# Point defects in crystals that contain caesium: calculated maximum gap near the Fermi level and maximum atomic spin moment

Using r2SCAN within VASP 6.6.1, we calculated the maximum gap near the Fermi level and maximum atomic spin moment of 11 point defects in crystals that contain caesium. The results are collected in the table.

| crystal | crystal structure | defect | max. gap near the Fermi level (eV) | max. spin moment of an atom (μB) |
|---|---|---|---|---|
| CsLaS2 | R-3m | P-doped, cell of 28 atoms | 1.4 | 0.32 |
| CsAuO | I4/mmm | 25% F | 0.8 | 0.18 |
| CsGaS2 | C2/c | Ga vacancy, cell of 31 atoms | 2.1 | 0.34 |
| CsRbPdCl6 | F-43m | Cl vacancy, cell of 35 atoms | 0.8 | 0.50 |
| Cs2IF | P4/mbm | S-doped, cell of 32 atoms | 2.3 | 0.51 |
| CsRbIBr | P4/mmm | 12.5% Te | 3.3 | 0.45 |
| Cs2SiF6 | Fm-3m | F vacancy, cell of 35 atoms | 5.0 | 0.21 |
| CsIO3 | R3m | P-doped, cell of 45 atoms | 1.2 | 0.37 |
| CsFeS2 | Immm | N-doped, cell of 32 atoms | 0.6 | 3.39 |
| Cs2MnTe2 | C2/c | Cu-doped, cell of 30 atoms | 2.0 | 4.31 |
| CsBa2PI2 | P-6m2 | S-doped, cell of 24 atoms | 1.6 | 0.25 |

The present results reveal no clear association between maximum atomic spin moment and maximum gap near the Fermi level. The largest maximum gap near the Fermi level in the table, 5.0 eV, belongs to the F vacancy in Cs2SiF6, and the smallest, 0.6 eV, to N-doped CsFeS2.